**Films that contain arsenic: computed band gap, surface energy and electron affinity**

Here are the calculated band gap, surface energy and electron affinity for 12 films that contain arsenic, obtained with PBEsol in VASP.

| crystal | crystal structure | film | band gap (eV) | surface energy (J/m²) | electron affinity (eV) |
|---|---|---|---|---|---|
| Al2BAs3(11-20) | P3m1 | 9.5 Å | 0.515 | 0.60 | 4.5 |
| Na3AsS4(001) | I-43m | 17.5 Å | 1.569 | 0.30 | 4.4 |
| AlIn3As2P2(010) | Cm | 10.4 Å | 0.873 | 0.64 | 4.3 |
| Ga3InSb2AsP(010) | Cm | 10.5 Å | 0.645 | 0.54 | 4.1 |
| Ga5SbAs2P2(100) | Imm2 | 8.0 Å | 0.570 | 0.68 | 4.1 |
| AlIn2AsP2(11-20) | P3m1 | 8.2 Å | 1.210 | 0.64 | 4.1 |
| GaInAs2(11-20) | R3m | 8.3 Å | 1.008 | 0.55 | 4.0 |
| Al2SbAs(11-20) | P3m1 | 8.4 Å | 1.274 | 0.56 | 3.9 |
| Al2InSbAs2(010) | Imm2 | 4.2 Å | 0.966 | 0.55 | 3.8 |
| AlIn4As2P3(11-20) | R3m | 4.2 Å | 1.724 | 0.52 | 3.7 |
| BaCa2As2(100) | Cmc2_1 | 6.9 Å | 0.314 | 0.78 | 3.2 |
| CaAlAs(11-20) | P3m1 | 7.9 Å | 0.325 | 0.73 | 3.0 |

There is a tendency for the surface energy to be lower in crystals whose band gap is larger. AlIn2AsP2(11-20) and Ga3InSb2AsP(010) go against this. The band gap of AlIn2AsP2(11-20) is larger (1.210 eV against 0.645 eV), but its surface energy is higher (0.64 J/m² against 0.54 J/m²). The band gap ranges from 0.314 eV for BaCa2As2(100) to 1.724 eV for AlIn4As2P3(11-20).